**Calculated minimum optical phonon frequency, effective electron mass and refractive index for crystals that contain nitrogen**

The table below covers 6 crystals that contain nitrogen. The minimum optical phonon frequency, effective electron mass and refractive index in it were calculated with LDA, using VASP. The mean atomic mass isn't something we calculated. It follows directly from the formula.

```
crystal           mean atomic mass (u)  min. optical phonon at Γ (cm⁻¹)  electron mass (mₑ)  long-wavelength refractive index
YScGaN3 (Imm2)                      41                          -172.99               0.334                               3.2
Sc2AlInN4 (P2/m)                    36                           151.25               0.486                               2.9
GaN (wurtzite)                      42                           139.95               0.191                               2.4
P3N5 (Imm2)                         20                           261.33               0.856                               2.3
KTlH4N2 (Pm)                        34                          -298.30               0.483                               2.3
Li2CN2 (I4/mmm)                     11                           293.76               0.698                               1.7
```

Now compare effective electron mass with minimum optical phonon frequency: crystals with a larger effective electron mass mostly have a higher minimum optical phonon frequency too. Against the trend, KTlH4N2 has a larger effective electron mass than GaN, 0.483 mₑ against 0.191 mₑ, and a minimum optical phonon frequency that is lower, -298.30 cm⁻¹ against 139.95 cm⁻¹. The minimum optical phonon frequency spans from -298.30 cm⁻¹ for KTlH4N2 up to 293.76 cm⁻¹ for Li2CN2. If you look at Sc2AlInN4 and KTlH4N2, the effective electron mass is close, 0.486 mₑ versus 0.483 mₑ, but the minimum optical phonon frequency is 151.25 cm⁻¹ versus -298.30 cm⁻¹, which is a clear difference.

If you see a minus sign in front of a phonon frequency here, read it as an imaginary frequency. That is the sign that this form of the structure is not stable.